Below are the maximum atomic spin moment, gap between filled and empty levels and change in volume per atom of 6 nitrogen-doped crystals. All values come from calculations with PBE in SIESTA.

```
crystal,crystal structure,defect,max. spin moment of an atom (μB),gap between filled and empty levels (eV),change in volume (%)
CdHClO,P6_3mc,"N-doped, cell of 32 atoms",0.565,0.0,0.36
ScInSi2O7,C2,"N-doped, cell of 33 atoms",0.768,0.8,0.66
InGaZnO4,R3m,"N-doped, cell of 28 atoms",0.546,0.0,0.31
SiBi12O20,I23,"N-doped, cell of 33 atoms",0.744,0.4,1.19
SiO2,C2,"N-doped, cell of 24 atoms",0.816,0.8,1.73
PbO2,P4_2/mnm,"N-doped, cell of 24 atoms",1.022,0.1,1.04
```

Crystals with a larger change in volume per atom mostly have a larger gap between filled and empty levels as well. The tendency does not hold for N-doped SiBi12O20 and N-doped ScInSi2O7. Of the two, N-doped SiBi12O20 has the larger change in volume per atom (1.19 % against 0.66 %), while its gap between filled and empty levels is smaller: 0.4 eV against 0.8 eV. The largest change in volume per atom in the table belongs to N-doped SiO2 (1.73 %), the smallest to N-doped InGaZnO4 (0.31 %).